For 9 crystals of two elements, the minimum direct gaps given below were obtained from HSE06 calculations carried out in VASP. The calculations were performed on structures relaxed beforehand with PBEsol. Of the quantities in the table, the mean atomic mass alone is fixed by the formula and is not a calculated result.

| crystal | minimum direct gap (eV) | mean atomic mass (u) |
|---|---|---|
| RbBr (rock salt) | 5.6 | 82.69 |
| La2O3 (P-3m1) | 5.5 | 65.16 |
| TiO2 (P6_422) | 5.2 | 26.62 |
| MgS (R3m) | 4.6 | 28.18 |
| CdCl2 (Pnnm) | 4.3 | 61.10 |
| Ge3N4 (P31c) | 3.8 | 39.13 |
| Ga2Te5 (I4/m) | 1.4 | 111.06 |
| ScN (NiAs type) | 1.1 | 29.48 |
| Si2Sn (P3m1) | 0.7 | 58.29 |

No crystal in the table exceeds the minimum direct gap of RbBr (5.6 eV), and none falls below that of Si2Sn (0.7 eV). Neither a rising nor a falling trend of the mean atomic mass with the minimum direct gap can be identified in these data.